# Table of band gaps for crystals that contain carbon

For 7 crystals that contain carbon we computed the band gaps at the G0W0@PBE level in VASP. The results are given in the following table. We took structures that had already been relaxed with HSE06. The mean atomic mass in the table comes straight from the formula, not from the calculations.

| crystal | structure | band gap (eV) | mean atomic mass (u) |
|---|---|---|---|
| GeSnC2 | P-4m2 | 1.76 | 53.84 |
| SiGe4Sn3C8 | Fmm2 | 1.95 | 48.18 |
| SiGe2SnC4 | I2_12_12_1 | 1.99 | 42.51 |
| Si3Ge4SnC8 | Fmm2 | 2.19 | 36.85 |
| GeSiC2 | P-4m2 | 2.11 | 31.18 |
| Na2CO3 | P6_3/mmc | 5.97 | 17.66 |
| MgCN2 | R-3m | 6.25 | 16.08 |

For the band gap, the range runs from 1.76 eV for GeSnC2 up to 6.25 eV for MgCN2. The band gap and the mean atomic mass mostly move in opposite directions here. A crystal with a larger band gap usually has a lower mean atomic mass.

One exception is Si3Ge4SnC8 compared with GeSiC2: Si3Ge4SnC8 has the larger band gap of the two (2.19 eV against 2.11 eV), yet its mean atomic mass is higher (36.85 u against 31.18 u). If we take only the 4 crystals that contain tin, the mean band gap is 1.97 eV. For the rest it is 4.78 eV.